This table collects the band gap, effective hole mass and effective electron mass of 11 crystals that contain arsenic. Each value was calculated in VASP with SCAN. All calculations start from structures relaxed beforehand with PBEsol.

<table>
<tr><th>crystal</th><th>band gap (eV)</th><th>hole mass (mₑ)</th><th>electron mass (mₑ)</th></tr>
<tr><td>MgAs2O6 (C2/m)</td><td>2.713</td><td>3.028</td><td>0.436</td></tr>
<tr><td>Al2BAsN4 (Cm)</td><td>0.930</td><td>1.021</td><td>1.128</td></tr>
<tr><td>Li6AsN (P-6m2)</td><td>0.662</td><td>0.481</td><td>0.312</td></tr>
<tr><td>Al5SbAs3P (Cm)</td><td>0.984</td><td>0.333</td><td>0.326</td></tr>
<tr><td>Al2SbAs (P3m1)</td><td>0.750</td><td>0.269</td><td>0.155</td></tr>
<tr><td>Al3In2As2P3 (R3m)</td><td>1.673</td><td>0.268</td><td>0.357</td></tr>
<tr><td>B5SbAs2P2 (I-4m2)</td><td>0.545</td><td>0.260</td><td>0.335</td></tr>
<tr><td>Al3GaSb2As2 (Cmm2)</td><td>0.625</td><td>0.188</td><td>0.130</td></tr>
<tr><td>AlInAs2 (Pmn2_1)</td><td>1.000</td><td>0.176</td><td>0.079</td></tr>
<tr><td>Ga5SbAs2P2 (I-4m2)</td><td>0.717</td><td>0.128</td><td>0.060</td></tr>
<tr><td>GaInAsP (Cm)</td><td>0.419</td><td>0.113</td><td>0.049</td></tr>
</table>

For most pairs of crystals, the one with the larger effective hole mass also has the larger effective electron mass. The trend does not hold for Li6AsN and Al3In2As2P3. Although the effective hole mass of Li6AsN is larger, at 0.481 mₑ compared with 0.268 mₑ, its effective electron mass is smaller: 0.312 mₑ against 0.357 mₑ. Splitting the table by whether the crystals contain gallium gives a mean effective electron mass of 0.080 mₑ for those 3 and 0.391 mₑ for the rest.